Crystals with the cubic perovskite structure, calculated minimum optical phonon frequency and band gap

For 6 crystals with the cubic perovskite structure, minimum optical phonon frequency and band gap were calculated with PBE, using VASP 6.6.1. The mean atomic mass follows directly from the composition and was not calculated.

| crystal | min. optical phonon at Γ (cm⁻¹) | mean atomic mass (u) | band gap (eV) |
|---|---|---|---|
| KNbH3 | 176.35 | 27.01 | 0.0 |
| TaZnO3 | -122.12 | 58.87 | 0.0 |
| MgTiO3 | -249.79 | 24.03 | 1.6 |
| CsSrF3 | 32.59 | 55.50 | 6.2 |
| CsMgF3 | 144.34 | 42.84 | 6.7 |
| CsCaF3 | 84.18 | 46.00 | 6.9 |

The minimum optical phonon frequency does not follow the band gap in any clear way here. The table lists imaginary phonon frequencies as negative numbers. Any negative value shows that this form of the structure is not stable.